Listed below are the work function and density of states near the Fermi level of 10 films that contain aluminium. None of the values is taken from experiment: each was calculated with LDA, with CP2K used for the runs. Prior to these calculations, each crystal structure was relaxed with r2SCAN.

```
crystal,crystal structure,film,work function (eV),DOS within 0.2 eV of the Fermi level (states/eV per atom)
Sc3Al(0001),P6_3/mmc,5.0 Å,3.87,1.8
TiAl(101),P4/mmm,4.6 Å,4.48,1.6
TiAl2(010),Pmmn,5.6 Å,4.01,1.0
Ti3Al2Mo(10-10),P-3m1,7.7 Å,4.01,1.0
Al5Mo(10-10),P6_322,4.2 Å,4.60,0.7
Al4Ni5Cu(101),P4/mmm,11.3 Å,4.35,0.5
Al2Cu(101),I4/mcm,9.4 Å,4.66,0.4
MgAlB4(100),Immm,4.6 Å,4.92,0.4
Al3CuAg(11-20),P3m1,8.4 Å,4.61,0.3
Al3Cu2Ag(110),P2/m,9.5 Å,4.53,0.2
```

On the whole, a larger work function is accompanied by a lower density of states near the Fermi level, though some exceptions occur. An exception to this is found in Al2Cu(101) and Al3Cu2Ag(110). The work function of Al2Cu(101) is larger (4.66 eV against 4.53 eV), yet its density of states near the Fermi level is higher, at 0.4 states/eV per atom compared with 0.2 states/eV per atom.

At one end of the range lies MgAlB4(100), whose work function of 4.92 eV is the largest in the table. At the other end lies Sc3Al(0001), with 3.87 eV. A mean work function of 4.17 eV is obtained for the 3 crystals that contain titanium, and one of 4.51 eV for the rest.